Calculated layer spacing and effective hole mass of sheets that contain selenium

For 8 sheets that contain selenium, the layer spacing and effective hole mass were calculated with PBE+D3(BJ) using GPAW 26.7.0, and the results are collected in the table below.

| crystal | form | layer spacing (Å) | hole mass (mₑ) |
|---|---|---|---|
| Sn3SeS5 | 2 layers | 5.8710 | 0.4 |
| Sn2SeS3 | 2 layers | 5.8901 | 0.5 |
| Sn4Se5S3 | 2 layers | 5.9748 | 0.3 |
| W3SeS5 | 2 layers | 6.1557 | 1.0 |
| BiSbSe2I2 | 2 layers | 6.7333 | 2.5 |
| Ga4SeS3 | 3 layers | 7.7831 | 3.1 |
| Ga2In2Se3S | 2 layers | 8.1233 | 2.4 |
| Bi2Se3 | 3 layers | 9.5113 | 2.6 |

The layer spacing ranges from 5.8710 Å for Sn3SeS5 to 9.5113 Å for Bi2Se3. The layer spacing and the effective hole mass tend to increase together: crystals with a larger layer spacing mostly show a larger effective hole mass. The tendency does not hold for Sn4Se5S3 and Sn3SeS5. The layer spacing is 5.9748 Å for Sn4Se5S3 and 5.8710 Å for Sn3SeS5, but the effective hole mass of Sn4Se5S3, 0.3 mₑ, is smaller than the 0.4 mₑ of Sn3SeS5. Separating the 3 crystals that contain tin from the remainder gives mean values of the layer spacing of 5.9120 Å and 7.6613 Å, respectively.